Band gap, electron affinity and ionisation energy of films that contain indium

This table holds the calculated band gap, electron affinity and ionisation energy of 12 films that contain indium. The calculations were done in VASP at the PBE+D3 level. All calculations start from structures relaxed beforehand with PBEsol.

```json
[
  {"crystal": "GaInO3(0001)", "crystal structure": "R-3", "film": "18.8 Å", "band gap (eV)": 1.752, "electron affinity (eV)": 4.411, "ionisation energy (eV)": 6.2},
  {"crystal": "AlGaInN3(100)", "crystal structure": "P2_1", "film": "14.7 Å", "band gap (eV)": 1.472, "electron affinity (eV)": 4.033, "ionisation energy (eV)": 5.5},
  {"crystal": "In2CdSe4(101)", "crystal structure": "I-42m", "film": "5.2 Å", "band gap (eV)": 1.381, "electron affinity (eV)": 4.796, "ionisation energy (eV)": 6.2},
  {"crystal": "AlIn4As3P2(100)", "crystal structure": "I-4m2", "film": "8.4 Å", "band gap (eV)": 1.151, "electron affinity (eV)": 3.904, "ionisation energy (eV)": 5.1},
  {"crystal": "In2AsP(11-20)", "crystal structure": "R3m", "film": "8.5 Å", "band gap (eV)": 1.098, "electron affinity (eV)": 3.944, "ionisation energy (eV)": 5.0},
  {"crystal": "AlInS3(11-20)", "crystal structure": "R3c", "film": "12.6 Å", "band gap (eV)": 1.097, "electron affinity (eV)": 5.017, "ionisation energy (eV)": 6.1},
  {"crystal": "GaInSbAs(11-20)", "crystal structure": "P3m1", "film": "8.6 Å", "band gap (eV)": 0.995, "electron affinity (eV)": 3.841, "ionisation energy (eV)": 4.8},
  {"crystal": "AlGaInSb3(100)", "crystal structure": "Imm2", "film": "4.4 Å", "band gap (eV)": 0.922, "electron affinity (eV)": 3.889, "ionisation energy (eV)": 4.8},
  {"crystal": "AlIn2Sb2As(11-20)", "crystal structure": "P3m1", "film": "8.9 Å", "band gap (eV)": 0.898, "electron affinity (eV)": 3.891, "ionisation energy (eV)": 4.8},
  {"crystal": "InAuTe2(11-20)", "crystal structure": "R3m", "film": "9.1 Å", "band gap (eV)": 0.768, "electron affinity (eV)": 4.219, "ionisation energy (eV)": 5.0},
  {"crystal": "InN(110)", "crystal structure": "zinc blende", "film": "14.1 Å", "band gap (eV)": 0.327, "electron affinity (eV)": 4.855, "ionisation energy (eV)": 5.2},
  {"crystal": "InCu3O2(0001)", "crystal structure": "R-3m", "film": "13.0 Å", "band gap (eV)": 0.296, "electron affinity (eV)": 3.982, "ionisation energy (eV)": 4.3}
]
```

- Among the entries, 3 crystals contain antimony. Their ionisation energy averages 4.8 eV, and that of the other crystals 5.4 eV.
- Crystals with a higher ionisation energy mostly have a larger electron affinity as well.
- This does not hold for GaInO3(0001) and InN(110). The ionisation energy of GaInO3(0001) is higher (6.2 eV against 5.2 eV), but its electron affinity of 4.411 eV is smaller than the 4.855 eV of InN(110).
- AlIn4As3P2(100) and InCu3O2(0001) form a further exception: AlIn4As3P2(100) has the higher ionisation energy of the two (5.1 eV against 4.3 eV), but its electron affinity is smaller than that of InCu3O2(0001) (3.904 eV against 3.982 eV).